The table below lists the density and volume per atom of 16 crystals of space group I-42m, calculated with PET-OMat-S in UPET. The mean atomic mass is determined by the formula and does not depend on the calculations.

| crystal | density (g/cm³) | mean atomic mass (u) | volume per atom (Å³) |
|---|---|---|---|
| Rb3VSe4 | 2.88 | 78 | 44.9 |
| Ga3InP4 | 4.19 | 56 | 22.2 |
| GaIn3S4 | 4.45 | 68 | 25.3 |
| MgCu2SiSe4 | 4.58 | 62 | 22.5 |
| InCd2CuS4 | 4.63 | 66 | 23.8 |
| NiCu2SnS4 | 4.66 | 54 | 19.3 |
| LiGa2CuTe4 | 5.13 | 90 | 29.1 |
| GaCd2AgSe4 | 5.36 | 90 | 27.8 |
| LaTiAl2O6 | 5.43 | 34 | 10.3 |
| In2CuAgSe4 | 5.50 | 90 | 27.1 |
| CoCu2GeTe4 | 5.99 | 96 | 26.7 |
| La4MnFeCo2Si4 | 6.12 | 75 | 20.3 |
| ZnAu2SnTe4 | 6.92 | 136 | 32.7 |
| LaLuAl2O6 | 7.27 | 46 | 10.6 |
| NaHf2SbO6 | 7.54 | 60 | 13.2 |
| ScHf2AgO6 | 8.00 | 61 | 12.6 |

- The mean atomic mass and the volume per atom broadly move together. A crystal with a higher mean atomic mass will usually have a larger volume per atom, though not always.
- CoCu2GeTe4 and Rb3VSe4 go against this tendency. The mean atomic mass is higher for CoCu2GeTe4 (96 u) than for Rb3VSe4 (78 u), whereas the volume per atom of CoCu2GeTe4, 26.7 Å³, is smaller than that of Rb3VSe4, 44.9 Å³.
- The same is true of La4MnFeCo2Si4 and MgCu2SiSe4. With a mean atomic mass of 75 u, La4MnFeCo2Si4 sits above MgCu2SiSe4 at 62 u, yet the volume per atom of La4MnFeCo2Si4 (20.3 Å³) is smaller than that of MgCu2SiSe4 (22.5 Å³).
- The largest volume per atom here is that of Rb3VSe4, 44.9 Å³, and the smallest is found for LaTiAl2O6, 10.3 Å³.
- Averaged over the 4 crystals that contain oxygen, the volume per atom is 11.7 Å³. The remaining crystals average 26.8 Å³.